# Calculated elastic constant C11 and shear modulus of crystals that contain gold

Below are the elastic constant C11 and shear modulus of 14 crystals that contain gold. They come from MACE-MPA-0 calculations in MACE 0.3.16.

| crystal | C11 (GPa) | shear modulus (GPa) |
|---|---|---|
| Na4MgAu (I422) | 19.89 | 7.06 |
| Rb4AuIrC4 (P-3m1) | 39.47 | 15.68 |
| Cs2AuAsI6 (P4/mmm) | 50.29 | 8.43 |
| InAuSe2 (P3m1) | 65.41 | 4.35 |
| GaAuSe2 (R3m) | 74.63 | 8.09 |
| Ga4In2Au3 (P-3m1) | 81.92 | 13.39 |
| Zr2AuSe4 (spinel) | 84.58 | 13.53 |
| Li4Au2SnPb (R3m) | 95.07 | 19.50 |
| Y3Zn2Au (P4/mmm) | 99.18 | 32.89 |
| Cr4AlAuS8 (F-43m) | 120.77 | 32.61 |
| Au4TeSe5 (I4/m) | 131.90 | 24.17 |
| MgZnNiAu (P4/mmm) | 137.67 | 33.41 |
| Ni2AuSn (P4/mmm) | 199.01 | 43.26 |
| ErCoAuB2 (I-4m2) | 239.15 | 77.31 |

The highest elastic constant C11 in the table belongs to ErCoAuB2 (239.15 GPa). The lowest elastic constant C11 belongs to Na4MgAu (19.89 GPa). Crystals with a higher shear modulus tend to have a higher elastic constant C11. An exception is Rb4AuIrC4. Its shear modulus of 15.68 GPa is higher than the 8.09 GPa of GaAuSe2. Its elastic constant C11 of 39.47 GPa is lower than the 74.63 GPa of GaAuSe2.